Calculated effective hole mass, density and effective electron mass for crystals that contain tellurium

For 6 crystals that contain tellurium, I calculated the effective hole mass, density and effective electron mass with AM05 in VASP 6.6.1, and the results are in the table below. The average atomic mass column needs no calculation beyond the formula itself.

```
crystal	structure	hole mass (mₑ)	mean atomic mass (u)	density (g/cm³)	electron mass (mₑ)
CdTe	zinc blende	0.145	120.00	5.75	0.06
GaCuTeS	Cc	0.228	73.23	5.45	0.09
Zn3Te2S	C222	0.236	80.57	5.34	0.11
Mg4TeSe2S	Pm	0.525	51.85	3.18	0.22
Mg6TeSeS4	P3m1	0.459	40.05	2.67	0.24
K2VAgTe4	Fddd	0.806	93.43	4.51	1.41
```

K2VAgTe4 has the largest effective electron mass in the table, at 1.41 mₑ, and CdTe the smallest, at 0.06 mₑ. Crystals with a larger effective hole mass mostly have a larger effective electron mass as well, though not in every case. Against this, Mg4TeSe2S has a larger effective hole mass than Mg6TeSeS4 (0.525 mₑ against 0.459 mₑ), while its effective electron mass is smaller: 0.22 mₑ against 0.24 mₑ.

Whether all of these crystals can be made is not something these calculations tell us. Some are known only on paper.